A table of volume per atom and density for crystals of space group Imm2 that contain carbon

Each of the 13 crystals of space group Imm2 that contain carbon in this table has its volume per atom and density from a PBE calculation run in VASP 6.6.1.

| crystal | volume per atom (Å³) | density (g/cm³) |
|---|---|---|
| Li3PbC2 | 17.28 | 4.04 |
| Si4GeSnC4 | 13.09 | 4.46 |
| Si2Ge2SnC | 19.59 | 4.69 |
| HfSi4C5 | 11.49 | 5.07 |
| Si2PbC3 | 12.72 | 6.51 |
| Ti2Mo2CN | 12.73 | 6.82 |
| Ge2Pb5C3 | 24.18 | 8.36 |
| Ta4Mo2SiCN4 | 12.49 | 11.21 |
| Hf2MoCN2 | 11.47 | 11.89 |
| ZrHf4C2N3 | 12.14 | 11.92 |
| HfTaMoC3 | 11.33 | 12.01 |
| Ta5NbC2N4 | 11.78 | 12.66 |
| Ta3WMoC5 | 10.93 | 13.41 |

A larger volume per atom generally goes with a lower density here, although individual crystals may not follow it. The rule does not hold for every pair. Ge2Pb5C3 has a larger volume per atom than Si4GeSnC4 (24.18 Å³ against 13.09 Å³), yet a higher density (8.36 g/cm³ against 4.46 g/cm³).

Density is mean atomic mass over volume per atom. For Ge2Pb5C3 the mass term wins: its atoms average 122 u against 35 u for Si4GeSnC4, which more than makes up for its larger volume per atom and makes it the denser of the two. A close match in volume per atom does not guarantee one in density. Si2PbC3 (12.72 Å³) and Ta4Mo2SiCN4 (12.49 Å³) show this, with densities of 6.51 g/cm³ and 11.21 g/cm³.